# Linear thermal expansion coefficient at 300 K, Debye temperature and volume per atom results for crystals that contain fluorine

This record gives calculated linear thermal expansion coefficient at 300 K, Debye temperature and volume per atom for 8 crystals that contain fluorine. The calculations were run in UPET 0.3.1 with PET-OMAD-S.

| crystal | structure | linear thermal expansion at 300 K (×10⁻⁶/K) | elastic Debye temperature (K) | volume per atom (Å³) |
|---|---|---|---|---|
| LiF | rock salt | 33 | 754 | 8.02 |
| Na2HF | P4/mmm | 34 | 497 | 13.05 |
| NaF | rock salt | 35 | 476 | 12.55 |
| SrCaF4 | P4/mmm | 19 | 429 | 14.57 |
| CaPbF4 | P4/mmm | 24 | 301 | 15.15 |
| CsK3F4 | Pm-3m | 34 | 253 | 21.19 |
| BaClF | P4/nmm | 23 | 237 | 22.69 |
| CdSnF6 | R-3 | 43 | 234 | 15.62 |

In most cases, the crystals with the higher Debye temperature showed the smaller volume per atom. Na2HF and NaF went against this trend. Na2HF had the higher Debye temperature of the two (497 K against 476 K), yet its volume per atom was larger: 13.05 Å³ against 12.55 Å³. BaClF (237 K) and CdSnF6 (234 K) were nearly equal in Debye temperature. The volume per atom, however, was 22.69 Å³ for BaClF and 15.62 Å³ for CdSnF6.